**Computed density and band gap of crystals that contain oxygen**

Tabulated are calculated density and band gap (r2SCAN+D3(BJ), VASP) for 10 crystals that contain oxygen.

| crystal | structure | density (g/cm³) | band gap (eV) |
|---|---|---|---|
| MoO2 | Fd-3m | 6.3 | 0.00 |
| ZnSn2O3 | P4/nmm | 5.8 | 0.00 |
| NbCuSe2O7 | Cmcm | 4.9 | 0.30 |
| CuBiCl2O | Cmcm | 6.4 | 0.36 |
| Tl2O | R-3m | 10.3 | 0.84 |
| TeH2O4 | P2_12_12_1 | 4.2 | 2.29 |
| Li2O | Pn-3m | 1.4 | 3.30 |
| MgSiO3 | Cmcm | 4.2 | 6.17 |
| Al2O3 | R-3 | 3.8 | 7.05 |
| Si2CO6 | C2 | 3.0 | 7.18 |

Where the density is higher, the band gap is usually smaller. Tl2O and ZnSn2O3 run against this trend. The density of Tl2O is higher (10.3 g/cm³ against 5.8 g/cm³), but its band gap is larger (0.84 eV against 0.00 eV). A further exception is Al2O3: its density is higher than that of Li2O (3.8 g/cm³ vs. 1.4 g/cm³), yet its band gap is larger (7.05 eV vs. 3.30 eV).